**Calculated birefringence, shear modulus and Poisson's ratio of crystals of space group P3m1**

The table lists 10 crystals of space group P3m1 with their birefringence, shear modulus and Poisson's ratio. We calculate all values with PBE in VASP 6.6.1.

| crystal | birefringence, extraordinary less ordinary index | shear modulus (GPa) | Poisson's ratio |
|---|---|---|---|
| SiC | 0.0394 | 186 | 0.1615 |
| SiC2 | -0.0471 | 199 | 0.1750 |
| BaSr2Ti2SnO9 | -0.0251 | 96 | 0.2438 |
| ScAlGaN3 | -0.0424 | 129 | 0.2500 |
| Al3As2P | -0.0033 | 42 | 0.2554 |
| AlGaB2N4 | 0.0328 | 130 | 0.2669 |
| ScAlN2 | -0.0083 | 65 | 0.3177 |
| Ba2SrTi3O9 | -0.1230 | 42 | 0.3209 |
| Mg2SeS | 0.0084 | 18 | 0.3422 |
| LaYO3 | -0.0491 | 31 | 0.3825 |

Mg2SeS shows the lowest shear modulus, 18 GPa. SiC2 shows the highest, 199 GPa. The table shows a trend. The Poisson's ratio is usually lower in crystals whose shear modulus is higher. BaSr2Ti2SnO9 has a shear modulus of 96 GPa and a Poisson's ratio of 0.2438. AlGaB2N4 has a higher shear modulus, 130 GPa. Its Poisson's ratio, 0.2669, is nonetheless higher. This pair goes against the trend.

Keep in mind that calculations of this kind cannot tell us whether every crystal here can be made. Some are only known on paper.